Listed below are 15 gallium interstitials with their defect formation energy and maximum shift of a host atom. These are calculated values, obtained with PBEsol in VASP 6.6.1.

```
crystal     crystal structure                             defect  defect formation energy (eV)  max. shift of a host atom (Å)
GaAlN2                   P3m1  Ga interstitial, cell of 37 atoms                           9.0                            0.9
Ga4InN5                   I-4  Ga interstitial, cell of 31 atoms                           6.9                            1.2
Al3GaO6                    Pm  Ga interstitial, cell of 31 atoms                           6.7                            1.5
GaInN2                   P3m1  Ga interstitial, cell of 49 atoms                           4.6                            1.3
Sc5GaN6                  Amm2  Ga interstitial, cell of 25 atoms                           4.1                            0.9
Ga2CS                     R3m  Ga interstitial, cell of 29 atoms                           3.8                            0.2
AlGa5P6                    Pm  Ga interstitial, cell of 25 atoms                           3.4                            0.2
GaAlP2                  P-4m2  Ga interstitial, cell of 33 atoms                           3.3                            0.1
GaIn5N6                  P3m1  Ga interstitial, cell of 37 atoms                           3.2                            1.3
Al4GaP5                  Imm2  Ga interstitial, cell of 31 atoms                           3.1                            0.2
AlGa2In3P6               P3m1  Ga interstitial, cell of 37 atoms                           2.7                            0.1
Ga4SeS3                    Pm  Ga interstitial, cell of 33 atoms                           2.0                            0.8
LuGa3              Cu3Au type  Ga interstitial, cell of 33 atoms                           1.8                            0.5
GaInTe2                  R-3m  Ga interstitial, cell of 29 atoms                           1.2                            1.1
GaInBAs3                 P3m1  Ga interstitial, cell of 25 atoms                           1.2                            3.0
```

Of the crystals in the table, 5 contain nitrogen. Their mean defect formation energy is 5.6 eV, while that of the others is 2.9 eV. Across these crystals, the maximum shift of a host atom and the defect formation energy vary without any clear relation to each other. I have treated the defects as neutral, and the energies are stated relative to the pure elements, with which atoms are exchanged.